Listed here are 12 crystals of two elements together with their Debye temperature and elastic constant C11. The values were computed with MACE-MPA-0+D3(BJ) in MACE.

```
crystal               elastic Debye temperature (K)  C11 (GPa)
TiO2 (rutile)                                 738.7      251.8
NbN (I4_1md)                                  702.8      702.4
MgS (rock salt)                               601.4      167.9
GaN (wurtzite)                                595.2      313.6
Mg2Si (antifluorite)                          499.9      106.6
GaP (zinc blende)                             376.7      119.4
GeO2 (P3_121)                                 356.1       70.2
GaAs (zinc blende)                            309.2      105.8
BaO (rock salt)                               294.2      127.4
InP (zinc blende)                             277.6       94.7
GaSb (zinc blende)                            233.1       73.1
CdSe (wurtzite)                               159.0       59.7
```

Among these crystals the Debye temperature is highest for TiO2 (738.7 K) and lowest for CdSe (159.0 K). The data show that a higher Debye temperature is usually found alongside a higher elastic constant C11. An exception is found in BaO and Mg2Si: the elastic constant C11 of BaO is higher (127.4 GPa against 106.6 GPa), but its Debye temperature of 294.2 K is lower than the 499.9 K of Mg2Si. The series GaP 376.7 K, GaAs 309.2 K, GaSb 233.1 K replaces one element by the next heavier member of its group each time. The Debye temperature decreases at every step.